I used UPET 0.3.1 with PET-OMAD-S to calculate the Young's modulus, longitudinal speed of sound and elastic constant C44 for 9 crystals that contain nitrogen. The table gives the values I obtained.

| crystal | Young's modulus (GPa) | longitudinal speed of sound (km/s) | C44 (GPa) |
|---|---|---|---|
| LuN (rock salt) | 326 | 5.27 | 148 |
| Y2Sc3N5 (I4/mmm) | 334 | 8.53 | 139 |
| ScAl2InN4 (P3m1) | 171 | 7.47 | 53 |
| ScInN2 (P4/nmm) | 280 | 7.12 | 120 |
| Ta3MoN4 (P-6m2) | 480 | 6.49 | 183 |
| HfTiTaN3 (P3m1) | 351 | 6.22 | 196 |
| B2PN (P-4m2) | 440 | 12.18 | 229 |
| Ti2WCN2 (P3m1) | 367 | 7.13 | 178 |
| TaMoN2 (P4/mmm) | 257 | 6.06 | 48 |

I found the highest elastic constant C44 for B2PN, at 229 GPa, while the lowest belongs to TaMoN2, at 48 GPa. Crystals with a higher Young's modulus mostly have a higher elastic constant C44 as well, though this is a tendency and not a strict rule. For Y2Sc3N5 and LuN, the relation is reversed. The Young's modulus of Y2Sc3N5 is higher (334 GPa against 326 GPa), but its elastic constant C44 is lower (139 GPa against 148 GPa).